**Electronic permittivity and longitudinal speed of sound of crystals that contain sulfur: calculated values**

For 16 crystals that contain sulfur, the electronic permittivity and longitudinal speed of sound were calculated with PBEsol using the unnamed code, and the values are given below.

| crystal | structure | electronic relative permittivity | longitudinal speed of sound (km/s) |
|---|---|---|---|
| LiGaSeS | I2_12_12_1 | 5.55 | 4.321 |
| TaCu3S4 | P-43m | 6.47 | 3.989 |
| Zn8Se3S5 | P3m1 | 6.55 | 4.967 |
| Ga2SiS | I-42d | 12.07 | 5.467 |
| Li2Ga2Se3S | C2 | 5.78 | 4.043 |
| MgCdSeS | Pmm2 | 5.52 | 4.313 |
| Lu2SO2 | Ima2 | 5.45 | 4.809 |
| La4C4SO3 | Cm | 5.19 | 3.902 |
| Mg2InAgS4 | I-42m | 5.58 | 4.787 |
| Li2In2SeS3 | C2 | 5.38 | 3.951 |
| Na2H6SeSO10 | P1 | 2.33 | 4.147 |
| In2TeS2 | I4_1md | 6.10 | 2.605 |
| In2SeS2 | Cc | 6.90 | 2.856 |
| Al2Au2SeS3 | C2 | 8.12 | 3.517 |
| GaAgSnS4 | I-4 | 7.31 | 3.622 |
| La4TeSO4 | Cmmm | 6.40 | 4.264 |

No consistent trend of the longitudinal speed of sound with the electronic permittivity could be identified in the table.